The volume per atom, maximum atomic spin moment and density below are computed values. We got them with PBE in the unnamed plane-wave code, for 8 crystals that contain rhodium.

```
crystal             volume per atom (Å³)  max. spin moment of an atom (μB)  density (g/cm³)
CoNiCuRh (C2)                      12.16                             1.916            9.699
Co3Ni2CuRh2 (Fmm2)                 12.06                             1.890            9.703
Co4Ni2Rh (R3m)                     11.55                             1.870            9.365
Co5Rh (Pmm2)                       11.57                             1.859            9.513
Co9Rh (Amm2)                       11.28                             1.769            9.323
Co6Ni5Rh (P3m1)                    11.27                             1.761            9.205
CoNi2Cu3Rh2 (Fmm2)                 12.26                             1.739            9.695
Co2NiRhP2 (P-62m)                  11.67                             0.453            8.098
```

Put the maximum atomic spin moment next to the density. Mostly, when one goes up, so does the other. The trend isn't perfect. Compare Co4Ni2Rh with CoNi2Cu3Rh2. Maximum atomic spin moment: 1.870 μB and 1.739 μB. Density: 9.365 g/cm³ and 9.695 g/cm³. So Co4Ni2Rh has the larger maximum atomic spin moment, but its density is lower. For the maximum atomic spin moment, the two ends are CoNiCuRh at 1.916 μB and Co2NiRhP2 at 0.453 μB. With PBE, volumes are usually slightly too large. That makes the densities slightly too low.